**Crystals that contain arsenic: band gap, mean nearest-neighbour distance and effective electron mass**

All values in the following table come from rSCAN calculations in VASP and give the band gap, mean nearest-neighbour distance and effective electron mass of 14 crystals that contain arsenic.

```
crystal             band gap (eV)  mean nearest-neighbour distance (Å)  electron mass (mₑ)
Al4Bi2SbAs (P-42m)           0.66                               2.5991                 0.1
In4AsP3 (Cm)                 0.79                               2.5650                 0.1
Ga4As3P (Amm2)               1.16                               2.4092                 0.1
GaAlAs2 (P-4m2)              1.43                               2.4555                 0.2
Al2SbAs (P-4m2)              1.03                               2.5364                 0.2
NaSr2AsI2 (P-6m2)            1.27                               3.2006                 0.2
RbSr2AsI2 (P-6m2)            1.15                               3.3630                 0.3
Al4As3P (Amm2)               1.63                               2.4153                 0.3
Al3As2P (P3m1)               1.71                               2.4103                 0.3
CsSr2AsI2 (P-6m2)            0.83                               3.3934                 0.3
B6Sb3AsP2 (P31m)             0.43                               2.0545                 0.3
Ba2AsCl (R-3m)               1.36                               3.2814                 0.5
RuAs2 (Pnnm)                 0.56                               2.4559                 0.7
FeAs2 (Pnnm)                 0.48                               2.3556                 1.6
```

The band gap ranges from 0.43 eV for B6Sb3AsP2 up to 1.71 eV for Al3As2P. We could not find any clear connection between the band gap and the effective electron mass in these crystals. If we separate out the 3 crystals that contain antimony, their mean band gap is 0.71 eV, against 1.12 eV for the remainder of the table.